Overview of work function and surface energy in films with (100) faces

This table lists the work function and surface energy of 13 films with (100) faces, as calculated with r2SCAN in the unnamed code.

```
crystal          crystal structure    film  work function (eV)  surface energy (J/m²)
RhP2(100)                   P2_1/c   5.3 Å                 5.1                    1.2
Al2NiPt(100)                I4/mmm   4.1 Å                 4.9                    1.6
NiGe(100)                     Pnma   8.0 Å                 4.8                    2.0
CoNi2Si6(100)               I4/mmm   3.8 Å                 4.5                    1.6
Al4Cu3(100)                   C2/m   8.7 Å                 4.4                    1.1
Ta2Ni3(100)                 P4/nmm   7.8 Å                 4.1                    3.1
ThBi2(100)                  P4/nmm  11.3 Å                 4.1                    0.9
HfTiMo2Si4(100)               C2/m  18.8 Å                 3.9                    2.2
Hf2In5(100)                 P4/mbm  10.2 Å                 3.8                    1.2
Zr2N(100)                   rutile   5.4 Å                 3.5                    2.4
Ti2N(100)                 I4_1/amd   4.1 Å                 3.4                    2.0
Sr2FeCuSO3(100)             P4/nmm   5.8 Å                 3.2                    0.9
Hf4N3(100)                  I4/mmm  11.2 Å                 2.8                    1.7
```

Work function shows no clear dependence on surface energy here. The largest work function in the table belongs to RhP2(100) (5.1 eV), the smallest to Hf4N3(100) (2.8 eV).